### Computed density, volume per atom and band gap for crystals that contain oxygen

The table below lists the density, volume per atom and band gap of 6 crystals that contain oxygen, as calculated with RPBE in SIESTA 5.4.2. The column for mean atomic mass requires no calculation, since it is determined by the formula. Band gaps calculated with RPBE are usually smaller than measured ones.

| crystal | structure | density (g/cm³) | volume per atom (Å³) | band gap (eV) | mean atomic mass (u) |
|---|---|---|---|---|---|
| LuClO | P4/nmm | 6.167 | 20.322 | 4.716 | 75 |
| BaSrZrHfO6 | P2/m | 6.537 | 15.004 | 3.295 | 59 |
| CuAg2O2 | R-3m | 7.891 | 13.101 | 0.000 | 62 |
| ZrHfO4 | Pc | 7.576 | 12.191 | 3.781 | 56 |
| TaNbO4 | P2_1/c | 7.682 | 12.172 | 0.000 | 56 |
| Zr3Hf2O10 | R-3m | 7.718 | 11.341 | 3.315 | 53 |

Although the density of TaNbO4 (7.682 g/cm³) is close to that of Zr3Hf2O10 (7.718 g/cm³), their band gaps differ markedly, at 0.000 eV and 3.315 eV. Crystals with a higher density tend to have a smaller band gap, although the relation is not strict. The comparison of ZrHfO4 with BaSrZrHfO6 runs against this tendency. Although the density of ZrHfO4 is higher, at 7.576 g/cm³ compared with 6.537 g/cm³, its band gap of 3.781 eV is larger than the 3.295 eV of BaSrZrHfO6. The 3 crystals that contain zirconium have a mean band gap of 3.464 eV, compared with 1.572 eV for the others.